Each row gives the calculated transverse speed of sound and longitudinal speed of sound of one of 13 crystals of space group Im-3m (PBEsol, VASP 6.6.1).

\begin{tabular}{lrr}
\hline
crystal & transverse speed of sound (km/s) & longitudinal speed of sound (km/s) \\
\hline
Cs4Br3Cl & 1.5 & 2.558 \\
Rb4Br3Cl & 1.6 & 2.838 \\
Cs4IBr3 & 1.4 & 2.410 \\
K4Br3Cl & 1.8 & 3.282 \\
Al4Co3Ru & 4.4 & 7.452 \\
Ti4Be3Ru & 4.1 & 7.228 \\
Ca12Si3SnO4 & 4.2 & 6.662 \\
ScTi3Ru4 & 3.5 & 6.473 \\
Sc3TiRu4 & 3.1 & 5.914 \\
Nb3W5 & 2.7 & 5.252 \\
AlGa3Ir4 & 2.0 & 4.670 \\
Al4RuOs3 & 3.2 & 5.832 \\
K4BrCl3 & 2.1 & 3.715 \\
\hline
\end{tabular}

The longitudinal speed of sound ranges from 2.410 km/s for Cs4IBr3 to 7.452 km/s for Al4Co3Ru. The longitudinal speed of sound mostly rises with the transverse speed of sound: a higher transverse speed of sound tends to come with a higher longitudinal speed of sound. The trend fails for Ca12Si3SnO4 against Ti4Be3Ru. With the higher transverse speed of sound (4.2 km/s against 4.1 km/s), Ca12Si3SnO4 has the lower longitudinal speed of sound (6.662 km/s against 7.228 km/s). Mean longitudinal speed of sound: 2.961 km/s for the 5 crystals that contain bromine, 6.185 km/s for the rest. Replacing one element by the next in its group lowers the longitudinal speed of sound each time: K4Br3Cl 3.282 km/s, Rb4Br3Cl 2.838 km/s, Cs4Br3Cl 2.558 km/s.